I calculated the effective electron mass and minimum direct gap of 13 crystals of space group I4/mmm with mBJ, running VASP 6.6.1, and set out the values in the table below. The crystal structures used here had previously been relaxed with r2SCAN. Unlike the other columns, the mean atomic mass requires no calculation of the kind described here, since it is fixed by the formula.

\begin{tabular}{lrrr}
\hline
crystal & mean atomic mass (u) & electron mass (mₑ) & minimum direct gap (eV) \\
\hline
SiPb2O4 & 72.35 & 0.373 & 3.2 \\
Na2HgSe2 & 80.90 & 0.426 & 2.5 \\
CsCuO & 70.82 & 0.433 & 1.8 \\
Sr2SnO4 & 51.14 & 0.447 & 4.8 \\
Sr2ZnN2 & 53.73 & 0.461 & 1.6 \\
Zr2Pb3O7 & 76.34 & 0.498 & 3.1 \\
Sr2ZnP2 & 60.51 & 0.527 & 1.8 \\
RbCuO & 55.00 & 0.550 & 2.0 \\
Na2HgS2 & 62.14 & 0.551 & 3.1 \\
KCuO & 39.55 & 0.627 & 2.1 \\
Na2HgO2 & 55.71 & 0.782 & 3.1 \\
Li2La2Si3O10 & 31.53 & 2.598 & 4.1 \\
Na2La2Si3O10 & 33.41 & 4.591 & 4.2 \\
\hline
\end{tabular}

On the whole, crystals with a higher mean atomic mass have a smaller effective electron mass, although there are exceptions. Consider Na2HgS2 and Sr2SnO4. The mean atomic mass is 62.14 u for Na2HgS2 and 51.14 u for Sr2SnO4, so Na2HgS2 has the higher mean atomic mass. Its effective electron mass, however, is larger: 0.551 mₑ, as against 0.447 mₑ. The 3 crystals that contain silicon have a mean effective electron mass of 2.521 mₑ, the others one of 0.530 mₑ.